# Boron vacancies in crystals that contain boron compared by defect formation energy and density of states near the Fermi level

We calculated the defect formation energy and density of states near the Fermi level of 9 boron vacancies in crystals that contain boron with r2SCAN. The calculations used the unnamed code. The table gives the results.

```
crystal	crystal structure	defect	defect formation energy (eV)	DOS within 0.4 eV of the Fermi level (states/eV per atom)
LaIr3B2	P6/mmm	B vacancy, cell of 35 atoms	0.8	0.369
Cr3B2	P4/mbm	B vacancy, cell of 29 atoms	1.8	0.704
NaPt3B	P6/mmm	B vacancy, cell of 29 atoms	1.9	0.332
Co9Ge4B2	I-42m	B vacancy, cell of 29 atoms	2.0	0.646
GaB6As	C2	B vacancy (site 3 of 12), cell of 31 atoms	2.3	0.105
AlB2AsP2	Cm	B vacancy (next to 4 P), +3% biaxial strain in the (10-10) plane, cell of 23 atoms	2.4	0.251
MoB4	Immm	B vacancy, cell of 39 atoms	2.4	0.182
ThRu2B2	Fddd	B vacancy, cell of 29 atoms	2.5	0.377
ScNbB2	Pmn2_1	B vacancy (site 2 of 2), cell of 31 atoms	2.9	0.528
```

We find no clear link between density of states near the Fermi level and defect formation energy in these crystals. The defect formation energy is highest for the B vacancy in ScNbB2, at 2.9 eV, and lowest for the B vacancy in LaIr3B2, at 0.8 eV. The energies are for neutral defects. Atoms are taken from or given to the pure elements.